Worked example: effective hole mass and volume per atom of crystals that contain magnesium

Here the effective hole mass and volume per atom of 14 crystals that contain magnesium are shown. Each value was calculated in VASP, with PBEsol as the method.

```
crystal	structure	hole mass (mₑ)	volume per atom (Å³)
MgPb4SeS4	Cm	0.2	24.62
MgCr2O4	I4_1/amd	2.2	10.18
Mg2Zn3Se4S	R3m	0.3	23.16
MgZn3HgS5	R3m	0.5	21.06
MgZn2Cd3S6	P3m1	0.4	22.51
Mg3Zn3TeSe5	P31m	0.3	25.21
MgNb2O6	P2_1/c	3.3	11.27
Mg3Hg2Te5	I-4m2	0.2	33.88
Mg3Zn5SeS7	P3m1	0.4	20.82
Mg2Cd2SeS3	P3m1	0.5	24.55
MgFePbH6	F-43m	2.6	9.10
Mg2Zn3HgO6	C2	0.5	12.64
Mg4Te3S	Cm	0.5	30.27
MgZn2GaInO6	Pm	0.9	11.89
```

In general, the effective hole mass tends to be smaller where the volume per atom is larger. This is a tendency, not a strict rule. Not all crystals follow the trend, as Mg4Te3S and Mg2Zn3Se4S show. The volume per atom is larger for Mg4Te3S (30.27 Å³ versus 23.16 Å³), but the effective hole mass of Mg4Te3S, 0.5 mₑ, is larger than that of Mg2Zn3Se4S, 0.3 mₑ. Of all crystals in the table, Mg3Hg2Te5 has the largest volume per atom, 33.88 Å³, while MgFePbH6 has the smallest volume per atom, 9.10 Å³. A mean volume per atom of 29.79 Å³ is found for the 3 crystals that contain tellurium, and one of 17.44 Å³ for all the others.